## Data on effective electron mass and effective hole mass for crystals of space group R3m

Listed below are 17 crystals of space group R3m with their effective electron mass and effective hole mass, as obtained from mBJ calculations in VASP. All structures had been relaxed with PBE before these calculations.

| crystal | electron mass (mₑ) | hole mass (mₑ) |
|---|---|---|
| Mg2Zn2CdO5 | 0.480 | 1.46 |
| Mg2Zn3O5 | 0.388 | 1.40 |
| ZrSnPb2O6 | 0.411 | 1.10 |
| HgPbTeSe | 0.141 | 0.93 |
| ZnSiN2 | 0.284 | 0.78 |
| HfTiPb2O6 | 2.012 | 0.76 |
| ZrGe2N4 | 0.191 | 0.76 |
| LiGaS2 | 0.458 | 0.75 |
| Be2Cd3S5 | 0.314 | 0.69 |
| Si4PbC5 | 0.364 | 0.62 |
| InAlN2 | 0.215 | 0.61 |
| Si4SnC5 | 0.397 | 0.61 |
| Mg2Cd3Te4Se | 0.204 | 0.46 |
| GaIn4N5 | 0.093 | 0.26 |
| Al2SbAs | 0.149 | 0.26 |
| GaAlAs2 | 0.107 | 0.21 |
| ZnHgTeSe | 0.082 | 0.18 |

Across the table, the effective electron mass ranges from 0.082 mₑ for ZnHgTeSe to 2.012 mₑ for HfTiPb2O6. Crystals with a larger effective hole mass tend to have a larger effective electron mass.

An exception is HgPbTeSe: its effective hole mass is larger than that of Si4SnC5 (0.93 mₑ against 0.61 mₑ), but its effective electron mass is smaller (0.141 mₑ against 0.397 mₑ). Among the 4 crystals that contain oxygen, the effective electron mass averages 0.823 mₑ. The other crystals average 0.231 mₑ. Although HfTiPb2O6 and LiGaS2 are close in effective hole mass, at 0.76 mₑ and 0.75 mₑ, they differ clearly in effective electron mass, at 2.012 mₑ and 0.458 mₑ.

The calculations say nothing about whether all of these crystals can be prepared. Some are purely hypothetical.